This section looks at 14 crystals of the WC type. For each of them, the lattice parameter a, density, formation energy and Fermi velocity were calculated with PBE, using CP2K.

| crystal | a (Å) | density (g/cm³) | formation energy (eV/atom) | mean Fermi velocity (×10⁵ m/s) |
|---|---|---|---|---|
| YTe | 4.1134 | 6.1 | −1.316 | 2.757 |
| InP | 3.8653 | 5.4 | 0.179 | 8.366 |
| ZrN | 3.1504 | 6.9 | −1.419 | 3.148 |
| HfAl | 3.0718 | 8.7 | −0.201 | 3.796 |
| NbAl | 2.9462 | 5.7 | −0.176 | 4.735 |
| AlRu | 2.9012 | 7.5 | −0.460 | 6.042 |
| LiAl | 2.8497 | 1.7 | −0.100 | 9.582 |
| AlW | 2.8445 | 11.2 | 0.026 | 6.243 |
| PtMo | 2.8118 | 15.5 | −0.175 | 5.534 |
| IrMo | 2.7778 | 15.9 | −0.177 | 5.781 |
| RuMo | 2.7764 | 11.0 | 0.065 | 4.948 |
| PtIr | 2.7698 | 21.3 | 0.182 | 3.254 |
| AgIr | 2.7472 | 15.7 | 0.403 | 3.245 |
| CuRu | 2.6446 | 10.3 | 0.325 | 3.563 |

Crystals with a higher density mostly have a smaller lattice parameter a, although this is a tendency and not a strict rule. ZrN and LiAl go against this tendency. ZrN has the higher density of the two (6.9 g/cm³ against 1.7 g/cm³), but its lattice parameter a (3.1504 Å) is larger than that of LiAl (2.8497 Å).